## Results for crystals that contain magnesium: band gaps

The values below are band gaps of 12 crystals that contain magnesium, computed with PBE as implemented in GPAW. A prior relaxation with r2SCAN provided the crystal structures for these calculations. Mean atomic masses are taken from the formulas, while all other values are calculated.

| crystal | structure | mean atomic mass (u) | band gap (eV) |
|---|---|---|---|
| MgAl2C2 | P-3m1 | 20 | 1.73 |
| MgF2 | rutile | 21 | 7.07 |
| Mg4TiSnO8 | F-43m | 28 | 3.09 |
| MgGeN2 | R-3m | 31 | 2.49 |
| MgZnGe2O6 | C2/c | 33 | 2.47 |
| Mg4Ta2O9 | P-3c1 | 40 | 4.31 |
| MgCdGeSnO6 | R3 | 42 | 1.70 |
| Mg2TeS | P4/mmm | 52 | 0.98 |
| MgZn5Se3S3 | P3m1 | 57 | 1.62 |
| MgHgSe2 | R3m | 96 | 0.26 |
| MgHgSe2 | P3m1 | 96 | 0.00 |
| MgCd2Hg3Se6 | P3m1 | 110 | 0.00 |

A mean band gap of 0.09 eV holds for the 3 crystals that contain mercury, and a mean of 2.83 eV for all others. Most crystals with a larger band gap show a lower mean atomic mass, although the pattern is not strict. Compare Mg4Ta2O9 and MgAl2C2: the band gap is 4.31 eV for Mg4Ta2O9 and 1.73 eV for MgAl2C2, yet the mean atomic mass of Mg4Ta2O9, 40 u, is higher than that of MgAl2C2, 20 u. With PBE, calculated band gaps usually come out smaller than measured values.